## Work function, density of states near the Fermi level and net spin moment per atom of films with (100) faces

The table lists work function, density of states near the Fermi level and net spin moment per atom for 9 films with (100) faces. All values were calculated with PBE in SIESTA. The structures were relaxed beforehand with PBEsol, a different method.

| crystal | crystal structure | film | work function (eV) | DOS within 0.2 eV of the Fermi level (states/eV per atom) | net moment per atom (μB) |
|---|---|---|---|---|---|
| Fe3Co2Ni(100) | Cmmm | 7.6 Å | 4.429 | 0.90 | 2.10 |
| Fe5Ni2(100) | C2/m | 8.2 Å | 4.258 | 1.02 | 2.07 |
| FeCo2Ni2(100) | C2/m | 14.2 Å | 4.214 | 1.12 | 1.47 |
| Co2NiCu(100) | I4/mmm | 3.4 Å | 4.495 | 1.13 | 1.07 |
| CoAgIr(100) | Imm2 | 5.4 Å | 4.006 | 1.12 | 1.02 |
| CsFe2SiAs(100) | I4mm | 7.3 Å | 2.743 | 0.76 | 0.74 |
| CaMnBi2(100) | P4/nmm | 6.8 Å | 3.310 | 0.68 | 0.62 |
| NbVO4(100) | I-4m2 | 3.9 Å | 4.517 | 0.43 | 0.30 |
| TiVO4(100) | Cmmm | 12.9 Å | 5.638 | 0.28 | 0.17 |

The largest work function belongs to TiVO4(100) (5.638 eV). The smallest work function belongs to CsFe2SiAs(100) (2.743 eV). In this table, density of states near the Fermi level and work function show no clear relation.